Calculations with PBEsol in VASP provided the Grüneisen parameter and product of resistivity and mean free path of 6 crystals of space group P6_3/mmc, which are summarized in the table below.

| crystal | Grüneisen parameter at 300 K | resistivity × mean free path (×10⁻¹⁶ Ω m²) |
|---|---|---|
| Pt | 2.7 | 4.51 |
| Ag | 2.5 | 8.50 |
| Au | 3.2 | 8.54 |
| ReB2 | 1.4 | 10.86 |
| Mg2Sn | 2.2 | 13.35 |
| Ca | 1.0 | 21.88 |

The largest product of resistivity and mean free path in the table belongs to Ca, at 21.88 ×10⁻¹⁶ Ω m², and the smallest to Pt, at 4.51 ×10⁻¹⁶ Ω m². There is a general tendency for the Grüneisen parameter to be smaller in crystals whose product of resistivity and mean free path is larger. An exception is found in Au and Pt. The product of resistivity and mean free path is 8.54 ×10⁻¹⁶ Ω m² for Au and 4.51 ×10⁻¹⁶ Ω m² for Pt, so Au has the larger product of resistivity and mean free path, while its Grüneisen parameter, 3.2, is larger than that of Pt, 2.7.